## Calculated formation energy and minimum direct gap of crystals that contain magnesium

The formation energy and minimum direct gap of 11 crystals that contain magnesium are given below. These values come from calculations with PBEsol in SIESTA 5.4.2.

```json
[
  {"crystal": "MgO (R3m)", "formation energy (eV/atom)": -2.7713, "minimum direct gap (eV)": 3.277},
  {"crystal": "LuMgScO4 (I4mm)", "formation energy (eV/atom)": -3.0622, "minimum direct gap (eV)": 3.060},
  {"crystal": "La2MgGeO6 (P4/mmm)", "formation energy (eV/atom)": -2.8497, "minimum direct gap (eV)": 2.941},
  {"crystal": "Mg5CdO6 (P4/mmm)", "formation energy (eV/atom)": -2.5157, "minimum direct gap (eV)": 2.812},
  {"crystal": "MgCdS2 (R3m)", "formation energy (eV/atom)": -1.1035, "minimum direct gap (eV)": 1.967},
  {"crystal": "MgZn5Se6 (P3m1)", "formation energy (eV/atom)": -0.6946, "minimum direct gap (eV)": 1.457},
  {"crystal": "MgZn4O5 (I-4)", "formation energy (eV/atom)": -1.7829, "minimum direct gap (eV)": 1.287},
  {"crystal": "Mg3Sb2 (P-3m1)", "formation energy (eV/atom)": -0.3670, "minimum direct gap (eV)": 1.091},
  {"crystal": "MgSnPbSe3 (P3m1)", "formation energy (eV/atom)": -0.7688, "minimum direct gap (eV)": 0.276},
  {"crystal": "MgGeSb2 (Pna2_1)", "formation energy (eV/atom)": -0.0182, "minimum direct gap (eV)": 0.263},
  {"crystal": "MgCd3O4 (P-4m2)", "formation energy (eV/atom)": -1.4673, "minimum direct gap (eV)": 0.227}
]
```

Compare any two crystals in the table. In most cases, the one with the higher formation energy has the smaller minimum direct gap. An example against the trend is MgZn5Se6 compared with MgCd3O4. With -0.6946 eV/atom against -1.4673 eV/atom, MgZn5Se6 has the higher formation energy. Its minimum direct gap, however, is larger: 1.457 eV against 0.227 eV.